# Comparison of crystals that contain lithium by calculated minimum optical phonon frequency and density

The minimum optical phonon frequency and density of 7 crystals that contain lithium are listed in the table below. All values were calculated with MACE-MPA-0 in MACE.

```
crystal     structure  min. optical phonon at Γ (cm⁻¹)  density (g/cm³)
LiH          P6_3/mmc                           306.95             0.69
Li2TiAl       Heusler                           199.14             2.52
Na3LiCl4        P-43m                            68.79             1.59
LiMgHBr2         P2/m                           -83.69             3.09
LiOsGe2O6       Fm-3m                          -260.96             6.36
LiHf2BiO6       Fm-3m                          -265.70             8.06
Li3SbAs2O6       C2/m                          -295.33             4.40
```

Crystals with a higher minimum optical phonon frequency tend to have a lower density. The tendency does not hold for Li2TiAl and Na3LiCl4. With a minimum optical phonon frequency of 199.14 cm⁻¹, Li2TiAl exceeds Na3LiCl4 (68.79 cm⁻¹), but its density, 2.52 g/cm³, is higher than that of Na3LiCl4, 1.59 g/cm³. Values of the minimum optical phonon frequency range from -295.33 cm⁻¹ for Li3SbAs2O6 to 306.95 cm⁻¹ for LiH. Imaginary frequencies are given as negative values in the table. Their presence shows that the structure is unstable in this form. Calculations of this kind do not show whether all of these crystals can be made, and some of them exist only on paper.